## Crystals with the fcc structure: Fermi velocity and density of states near the Fermi level

The table lists the Fermi velocity and density of states near the Fermi level of 11 crystals with the fcc structure, calculated with r2SCAN in GPAW 26.7.0. Geometries were taken from a preceding PBE relaxation.

| crystal | mean Fermi velocity (×10⁵ m/s) | DOS within 0.2 eV of the Fermi level (states/eV per atom) |
|---|---|---|
| Ir | 7.8 | 0.926 |
| Ni | 3.5 | 1.257 |
| Pd | 2.8 | 2.113 |
| In | 14.9 | 0.437 |
| Nb | 5.2 | 1.368 |
| Cu | 11.4 | 0.290 |
| Au | 14.2 | 0.273 |
| Ag | 14.5 | 0.264 |
| Bi | 12.6 | 0.724 |
| Co | 5.4 | 0.667 |
| Fe | 4.4 | 0.743 |

In most cases the Fermi velocity is lower where the density of states near the Fermi level is higher. For In and Au the trend does not hold: In has the higher density of states near the Fermi level (0.437 states/eV per atom, 0.273 states/eV per atom for Au), and its Fermi velocity of 14.9 ×10⁵ m/s is higher than the 14.2 ×10⁵ m/s of Au. In has the highest Fermi velocity in the table (14.9 ×10⁵ m/s), and Pd has the lowest Fermi velocity (2.8 ×10⁵ m/s).